For 16 sheets that contain oxygen, the minimum direct gap and energy above the bulk were calculated with rev-vdW-DF2 in VASP and are given in the table.

```
crystal            form  minimum direct gap (eV)  energy above the bulk (J/m²)
PbC2O4         2 layers                      2.9                          0.56
V2PbO6     single layer                      2.2                          0.71
AlGaO3     single layer                      2.2                          0.65
GePbO2     single layer                      2.7                          0.32
AgNO2          3 layers                      1.2                          0.42
B2O3           3 layers                      5.3                          0.28
NiSO       single layer                      0.9                          0.50
AsPO4      single layer                      4.3                          0.84
LiSbO2         4 layers                      1.4                          0.24
AlHO2      single layer                      3.9                          0.97
GeO        single layer                      2.2                          0.48
CdH2O2     single layer                      2.1                          0.47
SnPbCl2O2  single layer                      2.5                          0.16
AgPb4ClO4  single layer                      2.7                          0.46
AlClO      single layer                      6.1                          0.22
MgPb3O4        2 layers                      2.5                          0.24
```

Energy above the bulk ranges from 0.16 J/m² for SnPbCl2O2 to 0.97 J/m² for AlHO2. In this table, energy above the bulk and minimum direct gap show no clear relation. For the 3 crystals that contain chlorine, the mean energy above the bulk is 0.28 J/m², against 0.51 J/m² for the others.